The table below lists the density, Fermi velocity, density of states near the Fermi level and volume per atom of 12 crystals that contain vanadium, as calculated with rev-vdW-DF2 in CP2K 2026.2.

```
crystal,structure,density (g/cm³),mean Fermi velocity (×10⁵ m/s),DOS within 0.2 eV of the Fermi level (states/eV per atom),volume per atom (Å³)
VPt2,Immm,16.8,4.6,0.70,14.54
V2W,I4/mmm,11.2,4.3,1.17,14.07
TaVC2,R-3m,10.6,4.9,0.41,10.06
VMoC,P3m1,7.5,4.6,0.50,11.70
VRuSi,half-Heusler,6.4,2.3,1.55,15.52
V2SiGe,Pmmm,6.1,4.1,0.74,13.80
VSiGe,I4mm,6.0,4.7,0.44,13.97
VC,rock salt,5.8,4.6,0.57,8.95
TiVCN,R3m,5.6,4.2,0.42,9.24
V2PN,R-3m,5.5,2.6,0.69,11.09
VC,P6_3/mmc,5.0,3.7,0.68,10.53
VS2,CdI2 type,3.8,3.1,0.73,16.84
```

No crystal in the table exceeded VS2 in volume per atom (16.84 Å³), and none fell below VC (rock salt) (8.95 Å³). Crystals with a higher density of states near the Fermi level tended to have a larger volume per atom as well. Compared with VSiGe, V2PN had a higher density of states near the Fermi level, 0.69 states/eV per atom against 0.44 states/eV per atom, and yet a smaller volume per atom, 11.09 Å³ against 13.97 Å³, contrary to the tendency. Splitting the table gave a mean volume per atom of 10.10 Å³ for the 5 crystals that contain carbon and of 14.26 Å³ for the others.